The table below lists the volume per atom, minimum direct gap and density of 7 crystals of three elements, calculated with PBE in GPAW 26.7.0.

| crystal | structure | volume per atom (Å³) | minimum direct gap (eV) | density (g/cm³) |
|---|---|---|---|---|
| Ge2Bi2Te5 | Cm | 33.541 | 0.37 | 6.61 |
| LiGaO2 | P4/mmm | 8.795 | 0.52 | 5.13 |
| Al5Sb2As3 | C2 | 25.995 | 1.41 | 3.85 |
| Rb2PdC2 | P-3m1 | 27.255 | 1.54 | 3.67 |
| Cs2BrCl | C2/m | 47.173 | 4.44 | 3.35 |
| SiSnS4 | P2 | 25.838 | 1.56 | 2.95 |
| NaAlO2 | Pna2_1 | 12.820 | 3.87 | 2.65 |

In general, the minimum direct gap is smaller where the density is higher. Against this tendency, Cs2BrCl has a higher density than SiSnS4 (3.35 g/cm³ and 2.95 g/cm³) but a larger minimum direct gap (4.44 eV and 1.56 eV).